### The band gaps of crystals of space group P4/mmm that contain fluorine

Calculations with HSE06@PBE in GPAW give the band gaps of the 14 crystals of space group P4/mmm that contain fluorine listed below. The geometries are those obtained by relaxing each crystal with PBEsol. Unlike the other columns, the mean atomic mass comes from the chemical formula, not from the calculations.

| crystal | band gap (eV) | mean atomic mass (u) |
|---|---|---|
| RbKMg2F6 | 9.5 | 29 |
| SrCaF4 | 9.2 | 34 |
| Al2GaF9 | 7.9 | 25 |
| RbLiMgF4 | 7.8 | 28 |
| K2CaZnF6 | 7.2 | 30 |
| Rb2MgZnF6 | 7.1 | 37 |
| MgCdF4 | 6.0 | 35 |
| SrPbF4 | 5.6 | 62 |
| RbKCd2F6 | 5.0 | 46 |
| K2NaBiF6 | 4.5 | 42 |
| SnPbF4 | 4.3 | 67 |
| AlAg2F5 | 3.8 | 42 |
| CsAgF2 | 3.4 | 70 |
| K2PdF4 | 3.3 | 37 |

Of all entries, RbKMg2F6 shows the largest band gap and K2PdF4 the smallest band gap. The mean atomic mass and the band gap tend to move in opposite directions: a higher mean atomic mass usually comes with a smaller band gap. The tendency does not hold for SrPbF4 and K2PdF4. The mean atomic mass of SrPbF4 is higher (62 u against 37 u), but its band gap is larger (5.6 eV against 3.3 eV).